The table lists the maximum shift of a host atom, density of states near the Fermi level and defect formation energy of 6 point defects in crystals that contain phosphorus, calculated with r2SCAN in VASP 6.6.1.

```
crystal     crystal structure                                      defect  max. shift of a host atom (Å)  DOS within 0.4 eV of the Fermi level (states/eV per atom)  defect formation energy (eV)
WP                    WC type           P-on-W antisite, cell of 36 atoms                            0.1                                                       0.40                         2.775
InP                 rock salt                In vacancy, cell of 31 atoms                            0.1                                                       0.50                         2.288
Nb2PC                P6_3/mmc                 C vacancy, cell of 31 atoms                            0.1                                                       0.31                         1.423
InBP2                     R3m            H interstitial, cell of 29 atoms                            0.8                                                       0.18                        −0.078
Y2PCl3                 P4/mmm           Cl interstitial, cell of 25 atoms                            0.4                                                       0.11                        −0.150
Al3In3P2N4               P3m1  In vacancy (site 2 of 3), cell of 35 atoms                            0.6                                                       0.11                        −0.223
```

Crystals that contain indium (3 in the table) average 0.5 Å in maximum shift of a host atom, the remaining ones 0.2 Å. Where the maximum shift of a host atom is larger, the defect formation energy is mostly lower. The tendency fails for the H interstitial in InBP2 compared with the Cl interstitial in Y2PCl3: maximum shift of a host atom 0.8 Å against 0.4 Å, yet defect formation energy −0.078 eV against −0.150 eV, so its defect formation energy is higher despite its larger maximum shift of a host atom. All defects are neutral. Their energies are for atoms exchanged with the pure elements.